The table lists the volume per atom, formation energy and band gap of 8 crystals of three elements, which we calculate with PW91 in VASP 6.6.1. The mean atomic mass follows from the formula alone and is not a result of the calculations.

| crystal | structure | volume per atom (Å³) | formation energy (eV/atom) | mean atomic mass (u) | band gap (eV) |
|---|---|---|---|---|---|
| NaAuBr3 | C2/m | 31.99 | -0.816 | 92 | 0.397 |
| Mg3SeS2 | P3m1 | 24.23 | -1.402 | 36 | 2.662 |
| HfRuSe4 | P4/mmm | 21.03 | -0.479 | 99 | 0.000 |
| CoNi2Ge6 | I4/mmm | 15.73 | -0.169 | 68 | 0.000 |
| MoSiC2 | P6_3mc | 11.76 | 0.234 | 37 | 0.000 |
| ZrHfO4 | P-4m2 | 11.36 | -3.565 | 56 | 4.243 |
| MnCr2O4 | spinel | 10.98 | -1.847 | 32 | 0.536 |
| ZrTi3N4 | Pm-3m | 10.36 | -1.725 | 36 | 0.000 |

The formation energy mostly decreases as the band gap increases: a larger band gap usually comes with a lower formation energy. NaAuBr3 departs from this trend: its band gap is larger than that of ZrTi3N4 (0.397 eV against 0.000 eV), yet its formation energy is higher (-0.816 eV/atom against -1.725 eV/atom).